## Films that contain gallium: calculated ionisation energy, electron affinity and band gap

The table lists 13 films that contain gallium with their ionisation energy, electron affinity and band gap, calculated with PBE+D3 in CP2K. Before these calculations, the crystal structures had been relaxed with PBE.

```json
[
  {"crystal": "Ga2O3(10-11)", "crystal structure": "R-3c", "film": "4.2 Å", "ionisation energy (eV)": 7.032, "electron affinity (eV)": 4.8, "band gap (eV)": 2.215},
  {"crystal": "Cs2GaAgF6(110)", "crystal structure": "Fm-3m", "film": "12.7 Å", "ionisation energy (eV)": 6.403, "electron affinity (eV)": 3.7, "band gap (eV)": 2.705},
  {"crystal": "GaInS3(010)", "crystal structure": "Cm", "film": "5.8 Å", "ionisation energy (eV)": 6.221, "electron affinity (eV)": 4.4, "band gap (eV)": 1.869},
  {"crystal": "Al2Ga3As3P2(11-20)", "crystal structure": "R3m", "film": "4.0 Å", "ionisation energy (eV)": 5.608, "electron affinity (eV)": 3.7, "band gap (eV)": 1.863},
  {"crystal": "Ga2In3P5(100)", "crystal structure": "I-4m2", "film": "4.1 Å", "ionisation energy (eV)": 5.477, "electron affinity (eV)": 4.1, "band gap (eV)": 1.412},
  {"crystal": "LiGaAsI(11-20)", "crystal structure": "R3m", "film": "6.2 Å", "ionisation energy (eV)": 5.020, "electron affinity (eV)": 4.1, "band gap (eV)": 0.898},
  {"crystal": "GaIn4As3P2(100)", "crystal structure": "Imm2", "film": "8.5 Å", "ionisation energy (eV)": 5.012, "electron affinity (eV)": 4.1, "band gap (eV)": 0.899},
  {"crystal": "GaAs(10-10)", "crystal structure": "wurtzite", "film": "10.6 Å", "ionisation energy (eV)": 4.927, "electron affinity (eV)": 4.1, "band gap (eV)": 0.845},
  {"crystal": "GaInSb2(11-20)", "crystal structure": "P3m1", "film": "6.8 Å", "ionisation energy (eV)": 4.877, "electron affinity (eV)": 4.3, "band gap (eV)": 0.568},
  {"crystal": "Al2GaSb3(11-20)", "crystal structure": "P3m1", "film": "8.8 Å", "ionisation energy (eV)": 4.745, "electron affinity (eV)": 4.0, "band gap (eV)": 0.755},
  {"crystal": "GaInAsN(11-20)", "crystal structure": "R3m", "film": "7.4 Å", "ionisation energy (eV)": 4.501, "electron affinity (eV)": 4.3, "band gap (eV)": 0.212},
  {"crystal": "GaInBi2(11-20)", "crystal structure": "P3m1", "film": "7.0 Å", "ionisation energy (eV)": 4.478, "electron affinity (eV)": 4.1, "band gap (eV)": 0.358},
  {"crystal": "Al3Ga3Sb3As2P(10-10)", "crystal structure": "P31m", "film": "18.8 Å", "ionisation energy (eV)": 4.432, "electron affinity (eV)": 3.9, "band gap (eV)": 0.492}
]
```

Among these crystals, GaInAsN(11-20) has the smallest band gap, 0.212 eV, while that of Cs2GaAgF6(110) is largest, 2.705 eV. Crystals with a higher ionisation energy mostly have a larger band gap as well. For GaInAsN(11-20) and Al3Ga3Sb3As2P(10-10), the ionisation energy is 4.501 eV and 4.432 eV, and the band gap is 0.212 eV and 0.492 eV. Here the crystal with the higher ionisation energy has the smaller band gap, against the tendency. A mean band gap of 0.605 eV holds for the 3 crystals that contain antimony, against 1.328 eV for the rest.